Crystals that contain lithium and their net spin moment per atom and density

VASP calculations with PBEsol supplied the net spin moment per atom and density of the 9 crystals that contain lithium tabulated below. The column of mean atomic masses is taken from the formulas and not from the calculations.

| crystal | structure | net moment per atom (μB) | mean atomic mass (u) | density (g/cm³) |
|---|---|---|---|---|
| LiErAg2 | P4/mmm | 0.612 | 97 | 7.94 |
| Li2MgMnPd4 | R-3m | 0.557 | 65 | 7.76 |
| LiFeO2 | C2/m | 0.000 | 24 | 4.64 |
| Li2MnFeO4 | P2 | 0.000 | 24 | 4.52 |
| LiCrPBr | P3m1 | 0.750 | 42 | 4.06 |
| Li2CrSe2 | P-4m2 | 0.800 | 45 | 3.64 |
| K2LiMnF6 | Fm-3m | 0.400 | 25 | 3.33 |
| Li2FeSiO4 | I-42m | 0.000 | 20 | 3.28 |
| LiFeP2O7 | P2_1 | 0.455 | 22 | 3.02 |

The mean atomic mass and the net spin moment per atom mostly rise together in this table. LiErAg2 runs against this tendency: its mean atomic mass of 97 u is higher than that of Li2CrSe2 (45 u), yet its net spin moment per atom, 0.612 μB, is smaller than the 0.800 μB of Li2CrSe2. Also at odds with the tendency is Li2MgMnPd4 relative to LiCrPBr. Its mean atomic mass (65 u) is higher than that of LiCrPBr (42 u), and still its net spin moment per atom (0.557 μB) is smaller than the value for LiCrPBr (0.750 μB). The 4 crystals that contain iron have a mean net spin moment per atom of 0.114 μB. The others average 0.624 μB.